# Table of density, maximum zone-centre phonon frequency without LO shift and mean nearest-neighbour distance across crystals of space group Pmmn that contain oxygen

For 7 crystals of space group Pmmn that contain oxygen we calculated the density, maximum zone-centre phonon frequency without LO shift and mean nearest-neighbour distance with SevenNet-l3i5, using SevenNet. The results are collected in the table below.

<table>
<tr><th>crystal</th><th>density (g/cm³)</th><th>max. phonon at Γ, no LO shift (cm⁻¹)</th><th>mean nearest-neighbour distance (Å)</th></tr>
<tr><td>KTa3O8</td><td>6.10</td><td>973</td><td>1.9477</td></tr>
<tr><td>BaSrCuO3</td><td>5.71</td><td>535</td><td>2.1774</td></tr>
<tr><td>Ta3CuO8</td><td>7.41</td><td>941</td><td>1.8929</td></tr>
<tr><td>Mg2Hg2OF6</td><td>6.50</td><td>519</td><td>2.0709</td></tr>
<tr><td>Mg2Zn2OF6</td><td>4.19</td><td>581</td><td>1.9929</td></tr>
<tr><td>LiTa3O8</td><td>6.78</td><td>977</td><td>1.8838</td></tr>
<tr><td>Ta3AgO8</td><td>7.35</td><td>962</td><td>1.9258</td></tr>
</table>

The table shows an inverse tendency between mean nearest-neighbour distance and density. A larger mean nearest-neighbour distance mostly comes with a lower density. When BaSrCuO3 and Mg2Zn2OF6 are compared, the tendency is reversed: BaSrCuO3 has the larger mean nearest-neighbour distance, 2.1774 Å against 1.9929 Å, yet its density is higher, 5.71 g/cm³ against 4.19 g/cm³. Of the crystals listed, Ta3CuO8 has the highest density (7.41 g/cm³) and Mg2Zn2OF6 has the lowest density (4.19 g/cm³). For the 4 crystals that contain tantalum, the mean density comes to 6.91 g/cm³. For all others it comes to 5.47 g/cm³.